Data set on crystals that contain copper: density, formation energy and volume per atom

The table below lists the density, formation energy and volume per atom of 17 crystals that contain copper, as calculated with SevenNet-0 in SevenNet.

```
crystal               density (g/cm³)  formation energy (eV/atom)  volume per atom (Å³)
FeCu2SiTe4 (Fmm2)                5.57                       -0.06                26.871
Cu2ZnSnSe4 (I-42m)               5.44                       -0.41                23.908
CdCu2SnS4 (I-42m)                4.64                       -0.42                21.764
K2CuAuO4 (Amm2)                  4.32                       -0.94                19.357
ScCuGe (P-62m)                   6.11                       -0.69                16.396
Cu7Ag2Sn2Bi (P3m1)               9.38                        0.11                16.338
CuAu2 (I4/mcm)                  15.52                        0.01                16.320
Zr3Cu4Ge2 (P-62m)                7.70                       -0.48                16.127
Mn2Cu2SbAs (P2_1/m)              7.56                        0.02                15.875
Al5CoCu3 (P2/m)                  4.59                       -0.03                15.463
Co2CuS4 (spinel)                 4.83                       -0.43                15.219
Al3Cu2 (P-3m1)                   4.64                       -0.18                14.902
CuW (R-3m)                      13.97                        0.28                14.702
KYCu2O4 (Amm2)                   4.79                       -1.53                13.814
CuAgO (half-Heusler)             7.55                        0.16                13.732
CuSnO3 (R-3)                     6.56                       -1.09                11.653
CoCu (P2/m)                      8.94                        0.14                11.381
```

The volumes per atom range from 11.381 Å³ for CoCu to 26.871 Å³ for FeCu2SiTe4. No tendency linking the density to the volume per atom could be identified from these data.

The relation used is density = mean atomic mass / volume per atom, with the mass in u and the volume in Å³. Multiplication by 1.6605 yields the density in g/cm³. For CdCu2SnS4 and Al5CoCu3, the densities agree closely (4.64 g/cm³ and 4.59 g/cm³), while the volume per atom is 21.764 Å³ for the first and 15.463 Å³ for the second.